## Crystals of space group R-3: calculated mean nearest-neighbour distance and static permittivity

For 14 crystals of space group R-3 we calculated the mean nearest-neighbour distance and static permittivity with r2SCAN, using the unnamed code, and the results are collected in the table below. The mean atomic mass listed in the table is taken from the formula rather than from the calculations.

```
crystal    mean atomic mass (u)  mean nearest-neighbour distance (Å)  static relative permittivity
RbSbF6                    40.15                                 2.03                          4.86
HfZnF6                    44.73                                 2.00                          6.95
LiBiO3                    52.78                                 2.09                         13.32
MgHfSe3                   87.94                                 2.65                         23.10
LiTaO3                    47.18                                 1.95                         19.30
LiAsO3                    25.97                                 1.85                         10.14
NbGaF6                    34.58                                 1.99                         14.06
TeSeO6                    37.82                                 1.81                         16.99
ZnSnO3                    46.42                                 2.03                         13.77
LiSbO3                    35.34                                 1.99                         10.10
TiZnO3                    32.25                                 1.90                         24.40
La2MgTiO6                 44.60                                 2.05                         44.91
TeSO6                     31.96                                 1.70                         19.43
ZrZnF6                    33.82                                 2.02                          7.27
```

The mean nearest-neighbour distance does not follow the static permittivity in any evident way here.